### Table of volume per atom, formation energy and band gap for crystals with the spinel structure

Calculations with r2SCAN in VASP 6.6.1 give the volume per atom, formation energy and band gap of the 13 crystals with the spinel structure shown in the table.

```
crystal   volume per atom (Å³)  formation energy (eV/atom)  band gap (eV)
Si2GeN4                   8.81                       -0.85          3.708
HfGe2N4                  11.07                       -0.55          2.798
Al2CoO4                   9.45                       -2.78          2.077
ZnIn2S4                  21.52                       -0.83          1.873
MgSc2Se4                 24.93                       -1.84          1.531
Y2CdSe4                  28.85                       -1.79          1.084
LiAu2F4                  14.10                       -1.23          0.000
LiAg2F4                  13.59                       -1.71          0.000
CuRh2S4                  16.83                       -0.58          0.000
Co2NiO4                   9.21                       -1.27          0.000
Co2NiS4                  14.33                       -0.56          0.000
Co2NiSe4                 16.92                       -0.38          0.000
Co2NiTe4                 20.91                       -0.21          0.000
```

Knowing the volume per atom of a crystal in this table says little about its band gap. The 3 crystals that contain selenium have a mean volume per atom of 23.57 Å³. The others have a mean of 13.98 Å³. Of all entries, Y2CdSe4 has the largest volume per atom (28.85 Å³) and Si2GeN4 the smallest (8.81 Å³).